The table lists the density and mean nearest-neighbour distance of 8 crystals of space group P-6m2, calculated with CHGNet 0.3.0 in the chgnet package. The column of mean atomic mass comes from the chemical formula alone.

| crystal | density (g/cm³) | mean nearest-neighbour distance (Å) | mean atomic mass (u) |
|---|---|---|---|
| TaMoN2 | 11.97 | 2.1626 | 76 |
| Co3Rh | 9.72 | 2.5020 | 70 |
| TaCrC2 | 9.24 | 2.0400 | 64 |
| Ni3GeS4O | 4.71 | 2.1372 | 44 |
| KSrCO3F | 2.94 | 1.8511 | 29 |
| Mg5ZnO6 | 3.41 | 2.0331 | 24 |
| KCaCO3F | 2.54 | 1.7888 | 23 |
| KMgCO3F | 2.64 | 1.6926 | 20 |

- For Co3Rh the mean nearest-neighbour distance is 2.5020 Å, the largest mean nearest-neighbour distance listed. For KMgCO3F it is 1.6926 Å, the smallest mean nearest-neighbour distance listed.
- A larger mean nearest-neighbour distance mostly goes with a higher density in this table.
- Co3Rh has a larger mean nearest-neighbour distance than TaMoN2 (2.5020 Å against 2.1626 Å). Its density is nevertheless lower: 9.72 g/cm³ against 11.97 g/cm³.
- Although TaCrC2 and Mg5ZnO6 are close in mean nearest-neighbour distance (2.0400 Å and 2.0331 Å), the density of TaCrC2 is 9.24 g/cm³ and that of Mg5ZnO6 is 3.41 g/cm³.
- KMgCO3F 1.6926 Å, KCaCO3F 1.7888 Å, KSrCO3F 1.8511 Å: one element replaced down the group, the mean nearest-neighbour distance up at each step.